Calculated minimum direct gaps for crystals that contain molybdenum

This table gives computed minimum direct gaps for 13 crystals that contain molybdenum. The calculations used PBE as implemented in GPAW 26.7.0. Before computing these properties, we relaxed each structure with rev-vdW-DF2. The mean atomic mass follows from the composition. It is not an output of the calculations.

| crystal | minimum direct gap (eV) | mean atomic mass (u) |
|---|---|---|
| WMo3Se8 (Pmm2) | 1.1 | 91.95 |
| WMoS4 (P-6m2) | 1.5 | 68.01 |
| Mo4Te5Se3 (Pm) | 0.9 | 104.89 |
| WMoSe4 (P-3m1) | 1.3 | 99.28 |
| WMo3Te8 (Pmm2) | 0.8 | 124.37 |
| WMoS4 (P-3m1) | 1.5 | 68.01 |
| MoTeSe (P-3m1) | 1.2 | 100.84 |
| WMoTe4 (P-3m1) | 0.9 | 131.70 |
| MoSiN2Cl4 (Amm2) | 1.9 | 36.73 |
| MoBr2O2 (Cc) | 1.1 | 57.55 |
| WMoTe3S (Pmc2_1) | 0.8 | 115.77 |
| WMo3Te8 (P-6m2) | 0.9 | 124.37 |
| MoSe2 (P6_3/mmc) | 1.4 | 84.63 |

The minimum direct gap decreases monotonically in WMoS4 (P-3m1) 1.5 eV, WMoSe4 1.3 eV, WMoTe4 0.9 eV, where one element goes down its group. Crystals with a larger minimum direct gap tend to have a lower mean atomic mass. The trend is not strict. Compare MoSe2 with MoBr2O2. The minimum direct gap is larger for MoSe2 (1.4 eV against 1.1 eV). The mean atomic mass is higher for MoSe2 (84.63 u against 57.55 u).